### Ionisation energy and minimum direct gap in single layers

This table gives ionisation energy and minimum direct gap for 16 single layers, all values calculated with HSEsol in VASP. The crystal structures were relaxed beforehand with PBE+D3(BJ).

```
crystal   ionisation energy (eV)  minimum direct gap (eV)
TiS3                         5.9                      1.1
Sb2Te3                       5.2                      1.2
MoS2                         6.4                      2.4
Sb2TeSe2                     5.8                      1.3
ScInS3                       7.1                      1.7
CdF2                        10.4                      5.8
ZrHfS4                       7.0                      1.9
ZrNCl                        7.4                      3.2
MgAl2H8                      8.7                      6.0
AsP                          5.0                      1.4
NaBiCl4                      8.3                      3.9
In2S3                        7.5                      2.0
CaCdBr4                      8.3                      4.6
HfTiS4                       6.5                      1.1
ZrS2                         7.0                      2.5
HfSeS                        6.4                      1.5
```

The minimum direct gap averages 1.8 eV among the 8 crystals that contain sulfur and 3.4 eV among the rest. In most cases the minimum direct gap is larger where the ionisation energy is higher. HfTiS4 departs from this: its ionisation energy is higher than that of AsP (6.5 eV against 5.0 eV), yet its minimum direct gap is smaller (1.1 eV against 1.4 eV).